### Films with (110) faces: maximum atomic spin moment and density of states near the Fermi level from calculation

For each of 8 films with (110) faces, the following table gives the maximum atomic spin moment and density of states near the Fermi level as calculated with PBEsol in FLEUR MaX-R8.1.

```
crystal,crystal structure,film,max. spin moment of an atom (μB),DOS within 0.2 eV of the Fermi level (states/eV per atom)
MnAlCoSn(110),–,"8 Å, Sn at the surface",2.5,0.7
AlFe(110),CsCl type,10.3 Å,1.9,1.0
FeNi(110),P4/mmm,8.7 Å,2.9,0.9
MnAl2Co(110),–,"8 Å, Al at the surface",2.9,0.8
CoNi(110),P4/mmm,5.1 Å,1.9,1.5
Co5Ir2(110),–,"9 Å, Ir at the surface",1.7,1.4
Fe(110),bcc,5.9 Å,2.6,1.1
NiPt(110),P4/mmm,13.3 Å,0.8,1.6
```

In most cases, a higher density of states near the Fermi level goes together with a smaller maximum atomic spin moment. One deviation concerns FeNi(110) and MnAlCoSn(110), where the density of states near the Fermi level is higher for FeNi(110) (0.9 states/eV per atom, compared with 0.7 states/eV per atom for MnAlCoSn(110)) but the maximum atomic spin moment of FeNi(110) (2.9 μB) is larger than that of MnAlCoSn(110) (2.5 μB).